This table holds calculated density of states near the Fermi level and Fermi velocity for 6 crystals that contain silver. I ran the calculations in Elk 10.4.9 at the PBEsol level. The crystal structures come from an earlier relaxation with LDA. The mean atomic mass is listed for reference and follows from the formula alone.

```
crystal   structure  DOS within 0.2 eV of the Fermi level (states/eV per atom)  mean Fermi velocity (×10⁵ m/s)  mean atomic mass (u)
Li2AgBi     Heusler                                                       0.30                           7.658                    83
Ag3Au          Cmmm                                                       0.28                          12.017                   130
MgAg      CsCl type                                                       0.27                          12.801                    66
Ag3Hg    Cu3Au type                                                       0.25                          13.259                   131
CdAg      CsCl type                                                       0.24                          14.726                   110
ZnAg      CsCl type                                                       0.24                          14.222                    87
```

In most pairs of crystals, the one with the higher Fermi velocity has the lower density of states near the Fermi level.